The transverse speed of sound, formation energy and mean nearest-neighbour distance of crystals that contain magnesium

Calculations with PET-OMat-S in UPET give the transverse speed of sound, formation energy and mean nearest-neighbour distance of the 15 crystals that contain magnesium listed in the table below.

| crystal | transverse speed of sound (km/s) | formation energy (eV/atom) | mean nearest-neighbour distance (Å) |
|---|---|---|---|
| CaMgGe (half-Heusler) | 2.918 | -0.49 | 2.94 |
| Mg3Ni (Cu3Au type) | 2.926 | 0.01 | 2.92 |
| Mg3PbSe4 (Pm-3m) | 2.573 | -0.96 | 2.87 |
| MgMnTe2 (P-4m2) | 1.642 | -0.50 | 2.77 |
| MgHg5Te3Se3 (P3m1) | 1.369 | -0.32 | 2.75 |
| Mg4Cd4Te5Se3 (Pm) | 1.729 | -0.76 | 2.71 |
| Mg2ZnTe2S (P3m1) | 1.872 | -0.76 | 2.61 |
| Mg3Se2S (I-4m2) | 2.407 | -1.30 | 2.54 |
| MgCd2HgS4 (P3m1) | 1.908 | -0.71 | 2.54 |
| MgZnSe2 (Pca2_1) | 2.227 | -0.98 | 2.51 |
| MgCuP (P6_3/mmc) | 2.548 | -0.40 | 2.46 |
| MgBeCd2S4 (P3m1) | 2.076 | -0.84 | 2.37 |
| MgHf2IN3 (P4/mmm) | 2.628 | -1.32 | 2.29 |
| Mg3FeS8 (R-3) | 3.869 | -0.75 | 2.24 |
| MgGePb2N4 (Ama2) | 1.971 | 0.18 | 2.04 |

Of all the crystals in the table, Mg3FeS8 has the highest transverse speed of sound, 3.869 km/s, and MgHg5Te3Se3 the lowest, 1.369 km/s. For the crystals at hand, the transverse speed of sound does not follow the formation energy in any recognisable way. Averaged over the 4 crystals that contain tellurium, the transverse speed of sound comes to 1.653 km/s, compared with 2.550 km/s for the rest. A similar formation energy does not mean a similar transverse speed of sound, as Mg2ZnTe2S and Mg3FeS8 show. Their formation energy is -0.76 eV/atom and -0.75 eV/atom, their transverse speed of sound 1.872 km/s and 3.869 km/s.